This table collects calculated lattice parameter c and minimum optical phonon frequency for 12 crystals of space group I4_1md. The calculations were carried out in VASP with r2SCAN.

| crystal | c (Å) | min. optical phonon at Γ (cm⁻¹) |
|---|---|---|
| NbN | 10.37 | 220.18 |
| WP | 11.18 | 114.67 |
| MoP | 11.21 | 149.70 |
| TaP | 11.41 | 141.06 |
| WAs | 11.54 | 98.08 |
| MoAs | 11.59 | 121.80 |
| TaAs | 11.74 | 123.65 |
| NbAs | 11.77 | 148.09 |
| LaIrP | 14.28 | 80.63 |
| SrPdTe | 16.25 | 44.75 |
| CaPdTe | 16.32 | 34.40 |
| BaPdTe | 16.35 | 47.65 |

Broadly speaking, the lattice parameter c falls as the minimum optical phonon frequency rises, though there are some exceptions. NbAs and WP are a case where the tendency fails, since NbAs has the higher minimum optical phonon frequency (148.09 cm⁻¹ compared with 114.67 cm⁻¹) but a lattice parameter c that is larger (11.77 Å compared with 11.18 Å). Along CaPdTe 34.40 cm⁻¹, SrPdTe 44.75 cm⁻¹, BaPdTe 47.65 cm⁻¹ the minimum optical phonon frequency grows with each step down the group. Averaged over the 3 crystals that contain tellurium, the minimum optical phonon frequency is 42.27 cm⁻¹, compared with 133.10 cm⁻¹ for the rest.